The table lists the elastic constant C12, longitudinal speed of sound and Young's modulus of 12 crystals of space group R-3m, calculated with SevenNet-l3i5 in SevenNet.

| crystal | C12 (GPa) | longitudinal speed of sound (km/s) | Young's modulus (GPa) |
|---|---|---|---|
| FePdSi4 | 136 | 5.50 | 50.1 |
| Hf5Al2C3 | 101 | 4.85 | 187.9 |
| Pd3Bi2Te2 | 60 | 3.20 | 62.8 |
| Mg4Cd3O7 | 101 | 6.38 | 170.0 |
| CsBiF4 | 45 | 3.37 | 42.0 |
| Re2W3 | 274 | 4.84 | 246.5 |
| LiAlO2 | 97 | 8.92 | 224.1 |
| MgGeO2 | 111 | 7.51 | 155.9 |
| Zr2V2C3N | 172 | 8.25 | 348.5 |
| CaLi2Mn3O8 | 81 | 6.29 | 107.4 |
| CoNiW2Si2 | 168 | 4.48 | 87.0 |
| In2CO | 88 | 4.44 | 92.4 |

The highest longitudinal speed of sound in the table belongs to LiAlO2, at 8.92 km/s, and the lowest longitudinal speed of sound to Pd3Bi2Te2, at 3.20 km/s. There is a tendency for the longitudinal speed of sound to be higher where the Young's modulus is higher.

A departure from this pattern appears for Re2W3 and MgGeO2. The Young's modulus is higher for Re2W3 (246.5 GPa) than for MgGeO2 (155.9 GPa), yet the longitudinal speed of sound is lower for Re2W3 (4.84 km/s) than for MgGeO2 (7.51 km/s). The mean longitudinal speed of sound is 6.71 km/s among the 5 crystals that contain oxygen and 4.93 km/s among the others.